**Mean nearest-neighbour distance, density and Fermi velocity of crystals that contain germanium**

We calculated the mean nearest-neighbour distance, density and Fermi velocity of 11 crystals that contain germanium with PBEsol, using VASP, and list them in the table.

\begin{tabular}{lrrrr}
\hline
crystal & structure & mean nearest-neighbour distance (Å) & density (g/cm³) & mean Fermi velocity (×10⁵ m/s) \\
\hline
GeH & P4\_2/mmc & 2.0585 & 5.26 & 11.34 \\
NiIrSiGe & P4mm & 2.4215 & 11.04 & 4.76 \\
NiRuSiGe & P4mm & 2.4794 & 8.72 & 4.93 \\
Ni2RuGe & Heusler & 2.4993 & 10.06 & 1.74 \\
CoGe2 & I4/mmm & 2.5345 & 8.21 & 4.91 \\
TaGe & I-4m2 & 2.5768 & 12.04 & 5.82 \\
Ti2SiGe & Cmmm & 2.5973 & 5.50 & 3.74 \\
TaIrRuGe & P4mm & 2.6133 & 15.54 & 5.73 \\
TiTaGe2 & Amm2 & 2.6994 & 9.63 & 5.79 \\
LiAg2Ge & Heusler & 2.7281 & 7.84 & 10.50 \\
Zn2AuGe & F-43m & 2.7741 & 10.11 & 9.66 \\
\hline
\end{tabular}

The density does not follow the mean nearest-neighbour distance in any clear way here.